**Gap between filled and empty levels and change in volume per atom across point defects in crystals that contain iodine**

The table below collects the gap between filled and empty levels and change in volume per atom for 7 point defects in crystals that contain iodine, computed with r2SCAN+D3(BJ) in the unnamed code.

<table>
<tr><th>crystal</th><th>crystal structure</th><th>defect</th><th>gap between filled and empty levels (eV)</th><th>change in volume (%)</th></tr>
<tr><td>Bi2TeI</td><td>R-3m</td><td>P-doped, cell of 32 atoms</td><td>0.000</td><td>-2.701</td></tr>
<tr><td>NbI2O</td><td>C2</td><td>12.5% Ta</td><td>1.030</td><td>-0.191</td></tr>
<tr><td>SbI3Cl8</td><td>P-1</td><td>O-doped, cell of 36 atoms</td><td>0.539</td><td>-1.557</td></tr>
<tr><td>K3I2Cl</td><td>P-3m1</td><td>S-doped, cell of 24 atoms</td><td>0.000</td><td>-2.102</td></tr>
<tr><td>Ga2SnI6</td><td>R3</td><td>Pb-doped, cell of 36 atoms</td><td>2.270</td><td>0.398</td></tr>
<tr><td>ZrI2Cl2</td><td>P2/c</td><td>S-doped, cell of 30 atoms</td><td>0.752</td><td>0.083</td></tr>
<tr><td>BiI</td><td>C2/m</td><td>8.33% Te</td><td>0.000</td><td>-0.693</td></tr>
</table>

- As a rough rule in this table, a larger gap between filled and empty levels goes along with a larger change in volume per atom, with some exceptions.
- Take NbI2O with 12.5% Ta and S-doped ZrI2Cl2, though. The gap between filled and empty levels of NbI2O with 12.5% Ta is larger, 1.030 eV to 0.752 eV, but its change in volume per atom, at -0.191 %, is smaller than the 0.083 % of S-doped ZrI2Cl2.
- Of all the crystals here, Pb-doped Ga2SnI6 gives the largest change in volume per atom, 0.398 %, and P-doped Bi2TeI the smallest change in volume per atom, -2.701 %.